A comparison of volume per atom, formation energy and minimum direct gap in crystals of space group R3m

The table gives calculated values of the volume per atom, formation energy and minimum direct gap for 10 crystals of space group R3m. The calculations were done in CP2K with LDA.

```
crystal,volume per atom (Å³),formation energy (eV/atom),minimum direct gap (eV)
Cd5Te4S,31.610,-0.399,0.19
Ge2Bi2Te5,30.258,-0.116,0.31
Cd5Se4S,26.887,-0.554,0.39
Cd2SnPb2S5,22.214,-0.573,0.47
Ga3In2P5,21.750,-0.310,0.72
SnPbSeC,24.920,0.618,0.78
AlGa2BP4,17.658,-0.304,0.93
ScInN2,14.511,-1.098,1.46
Al4GaP5,19.947,-0.596,2.11
Al8AsP7,20.279,-0.618,2.16
```

Among these crystals, the volume per atom is largest for Cd5Te4S (31.610 Å³) and smallest for ScInN2 (14.511 Å³). The volume per atom and the minimum direct gap tend to move in opposite directions, so a larger volume per atom usually comes with a smaller minimum direct gap. Al8AsP7 departs from this tendency: its volume per atom is larger than that of AlGa2BP4 (20.279 Å³ against 17.658 Å³), yet its minimum direct gap is larger (2.16 eV against 0.93 eV). Taking only the 3 crystals that contain sulfur, the mean volume per atom comes out as 26.904 Å³, compared with 21.332 Å³ for the remaining ones.

The volumes from LDA are usually slightly below the measured ones, so the calculated densities are slightly above them.